## Point defects in crystals that contain zinc and their calculated maximum gap near the Fermi level, outward shift of the neighbours, defect formation energy and maximum shift of a host atom

What you see in the table are the maximum gap near the Fermi level, outward shift of the neighbours, defect formation energy and maximum shift of a host atom of 12 point defects in crystals that contain zinc, calculated with PBE using the unnamed code.

```
crystal	crystal structure	defect	max. gap near the Fermi level (eV)	mean outward shift of neighbours (Å)	defect formation energy (eV)	max. shift of a host atom (Å)
ZnCdSeS	P3m1	Se-on-S antisite, cell of 36 atoms	0.613	0.1	0.020	0.1
Zn2In2CdO6	R3m	In-on-Cd antisite, cell of 44 atoms	0.482	-0.1	-0.850	0.2
MnZnO2	P1	O vacancy (site 3 of 4), cell of 31 atoms	0.754	-0.2	3.455	0.2
ZnCr2O4	I4_1/amd	Cr vacancy, cell of 27 atoms	0.770	0.2	4.059	0.3
Zn3CdO4	Cm	O vacancy (site 5 of 8), cell of 31 atoms	0.477	-0.1	3.678	0.3
HfZn2SnO6	R3	Sn-on-Zn antisite (site 2 of 2), cell of 40 atoms	1.373	0.3	1.889	0.3
Zn2GeSnO6	R3	Sn vacancy, cell of 39 atoms	1.385	0.1	8.713	0.5
ZnS	wurtzite	S vacancy, cell of 35 atoms	2.005	-0.2	3.631	0.6
Ba3Nb2ZnO9	P-3m1	O vacancy (next to 1 Nb and 1 Zn), cell of 29 atoms	1.185	-0.3	5.071	0.7
MgZnSe2	P3m1	Se vacancy (next to 3 Mg and 1 Zn), cell of 35 atoms	1.662	-0.3	3.571	0.8
ZnSn2O3	–	O vacancy (next to 1 Sn and 3 Zn), sheet, cell of 35 atoms	1.828	0.0	3.244	1.1
V2ZnO6	C2	O vacancy (site 3 of 3), cell of 35 atoms	1.872	0.4	3.845	1.1
```

The maximum gap near the Fermi level is largest for the S vacancy in ZnS (2.005 eV) and smallest for the O vacancy in Zn3CdO4 (0.477 eV). In general, a larger maximum shift of a host atom comes with a larger maximum gap near the Fermi level in this table, with some exceptions. Not every pair fits. For the O vacancy in Zn3CdO4 the maximum shift of a host atom is 0.3 Å and for the O vacancy in MnZnO2 it is 0.2 Å, so the O vacancy in Zn3CdO4 is ahead there. Its maximum gap near the Fermi level, however, is smaller: 0.477 eV for the O vacancy in Zn3CdO4, 0.754 eV for the O vacancy in MnZnO2. The 3 crystals that contain cadmium have a mean maximum gap near the Fermi level of 0.524 eV. For the rest, the mean is 1.426 eV. We treat the defects as neutral, and the energies refer to exchanging atoms with the pure elements.